# Calculated values: mean nearest-neighbour distance and surface energy of films with (11-20) faces

Here are mean nearest-neighbour distance and surface energy of 12 films with (11-20) faces. Every number comes from a MACE-MPA-0+D3(BJ) calculation in MACE 0.3.16.

| crystal | crystal structure | film | mean nearest-neighbour distance (Å) | surface energy (J/m²) |
|---|---|---|---|---|
| HgCdSe2(11-20) | P3m1 | 4.4 Å | 2.6130 | 0.309 |
| CdHgSeS(11-20) | R3m | 4.2 Å | 2.5301 | 0.331 |
| MgHgTeSe(11-20) | R3m | 11.2 Å | 2.6533 | 0.343 |
| MgCdTe2(11-20) | P3m1 | 4.6 Å | 2.7517 | 0.362 |
| Rb2LiFeF6(11-20) | P-3m1 | 6.1 Å | 2.0892 | 0.399 |
| MgZnSeS(11-20) | P3m1 | 4.0 Å | 2.3383 | 0.487 |
| MgHgO2(11-20) | P3m1 | 6.7 Å | 2.0094 | 0.594 |
| InP(11-20) | wurtzite | 4.2 Å | 2.4896 | 0.653 |
| BeSnAs2(11-20) | R3m | 6.0 Å | 2.3482 | 0.822 |
| AlAs(11-20) | wurtzite | 10.0 Å | 2.4328 | 0.830 |
| MgO(11-20) | wurtzite | 9.9 Å | 1.9455 | 1.709 |
| MgZnO2(11-20) | R-3m | 7.5 Å | 2.0629 | 2.201 |

Of all entries, MgCdTe2(11-20) has the largest mean nearest-neighbour distance, at 2.7517 Å. MgO(11-20) has the smallest, at 1.9455 Å. Mean nearest-neighbour distance and surface energy run against each other here: a larger mean nearest-neighbour distance mostly comes with a lower surface energy. InP(11-20) goes against this: its mean nearest-neighbour distance is larger than that of Rb2LiFeF6(11-20) (2.4896 Å against 2.0892 Å), yet its surface energy is higher (0.653 J/m² against 0.399 J/m²). A further exception is AlAs(11-20) against MgHgO2(11-20). AlAs(11-20) has 2.4328 Å for mean nearest-neighbour distance and MgHgO2(11-20) has 2.0094 Å, so AlAs(11-20) has the larger mean nearest-neighbour distance, while the surface energy of AlAs(11-20) (0.830 J/m²) is higher than that of MgHgO2(11-20) (0.594 J/m²).